## Crystals of space group Cmc2_1: band gap and effective electron mass

The table covers 8 crystals of space group Cmc2_1. Their band gap and effective electron mass were not measured but calculated, using r2SCAN+rVV10 as implemented in VASP. The column of mean atomic mass was derived from the chemical formula alone and was not calculated.

| crystal | mean atomic mass (u) | band gap (eV) | electron mass (mₑ) |
|---|---|---|---|
| Sn4Te3S | 111.21 | 0.625 | 0.19 |
| ScInTe3 | 108.52 | 0.742 | 0.48 |
| Na2Se3 | 56.58 | 0.807 | 0.39 |
| Na2Se2S | 47.20 | 0.992 | 0.39 |
| CrH2O2 | 17.20 | 1.144 | 0.59 |
| Na2S3 | 28.43 | 1.491 | 0.51 |
| Cs2S3 | 72.40 | 1.657 | 0.65 |
| ScHO2 | 19.49 | 4.963 | 1.67 |

In most pairs of crystals, the one with the larger band gap also had the larger effective electron mass. An example that did not follow was Na2Se2S against ScInTe3. The band gap was 0.992 eV for Na2Se2S and 0.742 eV for ScInTe3, yet the effective electron mass of Na2Se2S (0.39 mₑ) was smaller than that of ScInTe3 (0.48 mₑ).